# The formation energy, density and mean nearest-neighbour distance of crystals of space group P-6

Calculations with LDA in Quantum ESPRESSO gave the formation energy, density and mean nearest-neighbour distance of 9 crystals of space group P-6, which are collected in the table below. No calculation was needed for the mean atomic mass, which was derived from the formula of each crystal. These calculations did not show whether all of the crystals could actually be made, and some of them existed only on paper.

| crystal | formation energy (eV/atom) | density (g/cm³) | mean nearest-neighbour distance (Å) | mean atomic mass (u) |
|---|---|---|---|---|
| Mg4AsBr4Cl | -1.43 | 3.325 | 2.549 | 52.72 |
| Zr6FeTeS | -0.78 | 7.557 | 2.645 | 84.76 |
| Ti2Ru2AsP | -0.91 | 8.077 | 2.428 | 67.30 |
| Zr2Ru2AsP | -1.05 | 8.895 | 2.526 | 81.75 |
| Ta2VN3 | -1.47 | 12.240 | 2.033 | 75.81 |
| Hf2Ru2AsP | -0.99 | 12.294 | 2.504 | 110.84 |
| Ta2NbN3 | -1.57 | 12.458 | 2.062 | 82.80 |
| Ta2RuN3 | -0.74 | 12.883 | 2.034 | 84.17 |
| Ta2WN3 | -1.15 | 14.990 | 2.054 | 97.96 |

No crystal in the table exceeded Zr6FeTeS in mean nearest-neighbour distance (2.645 Å), and none fell below Ta2VN3 (2.033 Å). Crystals with a higher density tended to have a smaller mean nearest-neighbour distance. One exception was Ta2NbN3, whose density of 12.458 g/cm³ was higher than the 12.240 g/cm³ of Ta2VN3, while its mean nearest-neighbour distance, 2.062 Å, was larger than that of Ta2VN3, 2.033 Å. Along the series Ti2Ru2AsP 2.428 Å, Zr2Ru2AsP 2.526 Å, Hf2Ru2AsP 2.504 Å, steps down the group did not all move the mean nearest-neighbour distance in the same direction. The mean nearest-neighbour distance of Ta2VN3 was 2.033 Å and that of Hf2Ru2AsP was 2.504 Å, a clear difference, while their density was nearly equal at 12.240 g/cm³ and 12.294 g/cm³.